Calculated formation energy and minimum direct gap of crystals that contain zirconium

We ran LDA calculations in GPAW for 14 crystals that contain zirconium and report their formation energy and minimum direct gap in the following table. Keep in mind that the mean atomic mass comes from the formula alone, not from the calculations.

| crystal | structure | formation energy (eV/atom) | mean atomic mass (u) | minimum direct gap (eV) |
|---|---|---|---|---|
| CaZrO3 | P3m1 | -3.5869 | 35.86 | 3.63 |
| Ba2ZrTiO6 | Pmm2 | -3.5724 | 50.97 | 2.63 |
| BaSrZr2O6 | P4/mmm | -3.6639 | 50.34 | 3.45 |
| ZrSnPb2S2O4 | I4/m | -1.7044 | 75.24 | 0.96 |
| Ba2ZrO4 | I4/mmm | -3.4512 | 61.41 | 3.18 |
| ZrGe2SnO6 | P4/mmm | -1.8490 | 45.12 | 1.68 |
| ZrPbBi2O6 | R3 | -2.0647 | 81.24 | 2.24 |
| ZrTiN2Cl2 | Pmm2 | -1.9541 | 39.67 | 0.95 |
| BaZr2PbO6 | P4/mmm | -3.2214 | 62.30 | 3.49 |
| ZrPtSi | half-Heusler | -1.0731 | 104.80 | 1.84 |
| Zr2SiGeO8 | C2/m | -3.0421 | 34.26 | 1.28 |
| Zr3GeO8 | Pmm2 | -3.3041 | 39.52 | 2.15 |
| ZrHfGe2O6 | P4/mmm | -2.3783 | 51.10 | 1.48 |
| ZrO2 | Pbca | -3.8817 | 41.07 | 3.55 |

In most cases, the crystal with the higher formation energy has the smaller minimum direct gap. An example that does not fit is BaZr2PbO6, whose formation energy (-3.2214 eV/atom) is higher than that of Ba2ZrTiO6 (-3.5724 eV/atom), although its minimum direct gap (3.49 eV) is larger than that of Ba2ZrTiO6 (2.63 eV). The minimum direct gap ranges from 0.95 eV for ZrTiN2Cl2 to 3.63 eV for CaZrO3.

Keep in mind that a calculation like this cannot tell whether each of these crystals can be made, and some are known only on paper.